## Calculated minimum direct gaps of crystals that contain aluminium

The table below lists the minimum direct gaps of 11 crystals that contain aluminium, calculated with optB88-vdW in Quantum ESPRESSO. Structural relaxation preceded the calculations and was done with PBEsol. From the formula alone follows the mean atomic mass, so this column is not a calculated result.

```
crystal,minimum direct gap (eV),mean atomic mass (u)
Al3GaO6 (R3),5.025,24.67
Y2ScAl2N5 (R3m),2.534,34.68
AlP (wurtzite),2.518,28.98
Ga3AlN4 (P-43m),2.395,36.52
YAlGa2N4 (P-42m),2.255,38.92
Al3InN4 (Pm),2.234,31.47
Sc2AlN3 (P-3m1),1.892,26.49
AlGa2AsP2 (P3m1),1.399,50.55
GaAl3As4 (Pmm2),1.378,56.29
ScAl2In2N5 (R3m),1.269,39.86
AlIn4N5 (C2/m),0.782,55.63
```

On the whole, the mean atomic mass runs against the minimum direct gap, with a larger minimum direct gap usually accompanied by a lower mean atomic mass. Compared with Sc2AlN3, Y2ScAl2N5 has the larger minimum direct gap (2.534 eV against 1.892 eV), but its mean atomic mass, 34.68 u, is higher than the 26.49 u of Sc2AlN3. In the data for Ga3AlN4 and Al3InN4, too, the tendency does not hold. The minimum direct gap is larger for Ga3AlN4 (2.395 eV) than for Al3InN4 (2.234 eV), yet the mean atomic mass of Ga3AlN4 is higher, with 36.52 u against 31.47 u.

Whether every crystal listed here can actually be made is not something these calculations reveal, and some are known only on paper.